Below, 16 crystals of space group Imm2 that contain lead are listed together with their volume per atom and band gap. All values were computed in the unnamed plane-wave code with PBEsol. It is usual for PBEsol to give band gaps smaller than those measured.

```json
[
  {"crystal": "GeSn2Pb2", "volume per atom (Å³)": 34.871, "band gap (eV)": 0.0},
  {"crystal": "SnPb2C3", "volume per atom (Å³)": 17.474, "band gap (eV)": 0.0},
  {"crystal": "ZrSi3Ge5Pb", "volume per atom (Å³)": 24.402, "band gap (eV)": 0.0},
  {"crystal": "Si2SnPbC2", "volume per atom (Å³)": 17.960, "band gap (eV)": 0.0},
  {"crystal": "GeSnPb2C2", "volume per atom (Å³)": 21.349, "band gap (eV)": 0.0},
  {"crystal": "Si2Ge3Pb", "volume per atom (Å³)": 24.105, "band gap (eV)": 0.0},
  {"crystal": "MgSn2Pb2Se5", "volume per atom (Å³)": 26.152, "band gap (eV)": 0.0},
  {"crystal": "HgSnPb2Te4", "volume per atom (Å³)": 31.221, "band gap (eV)": 0.0},
  {"crystal": "BaSrPb2O6", "volume per atom (Å³)": 15.238, "band gap (eV)": 0.4},
  {"crystal": "ZnHgPbTe3", "volume per atom (Å³)": 35.575, "band gap (eV)": 0.4},
  {"crystal": "Be4PbSe4S", "volume per atom (Å³)": 19.426, "band gap (eV)": 0.4},
  {"crystal": "SiGeSnPbO8", "volume per atom (Å³)": 10.779, "band gap (eV)": 0.5},
  {"crystal": "CdWPb2O6", "volume per atom (Å³)": 14.700, "band gap (eV)": 2.7},
  {"crystal": "CaHf2PbO6", "volume per atom (Å³)": 13.245, "band gap (eV)": 3.3},
  {"crystal": "SrHf2PbO6", "volume per atom (Å³)": 13.642, "band gap (eV)": 3.4},
  {"crystal": "BaHf2PbO6", "volume per atom (Å³)": 14.278, "band gap (eV)": 3.6}
]
```

Volume per atom and band gap are negatively correlated in this set: crystals whose volume per atom is larger mostly have a smaller band gap. Compared with SnPb2C3, ZnHgPbTe3 combines a larger volume per atom (35.575 Å³ versus 17.474 Å³) with a larger band gap (0.4 eV versus 0.0 eV), contrary to the tendency stated above.